This table holds calculated work function and density of states near the Fermi level for 9 films that contain yttrium. I ran the calculations in Quantum ESPRESSO at the PBEsol level.

```
crystal        crystal structure                     film  work function (eV)  DOS within 0.2 eV of the Fermi level (states/eV per atom)
YMgRu(010)                  Cmcm                    4.5 Å                3.46                                                       1.19
Y2C(11-20)                     –    7 Å, Y at the surface                2.79                                                       0.92
Y2AlNi2(100)                Immm                    8.3 Å                3.63                                                       0.88
YVRu2(110)                P4/mmm                    6.5 Å                3.71                                                       0.86
YMgTl(10-10)                   –  13 Å, Tl at the surface                3.44                                                       0.63
Y2ZrB6(11-20)                  –  10 Å, Zr at the surface                3.87                                                       0.60
Y2HfB6(11-20)                  –  10 Å, Hf at the surface                4.24                                                       0.55
YNiC2(010)                  Amm2                    9.0 Å                4.35                                                       0.41
Y2AlB6(11-20)                  –  10 Å, Al at the surface                5.18                                                       0.35
```

Where the density of states near the Fermi level is higher, the work function tends to be smaller. The tendency does not hold for Y2AlNi2(100) and YMgTl(10-10). The density of states near the Fermi level of Y2AlNi2(100) is higher (0.88 states/eV per atom against 0.63 states/eV per atom), but its work function (3.63 eV) is larger than that of YMgTl(10-10) (3.44 eV).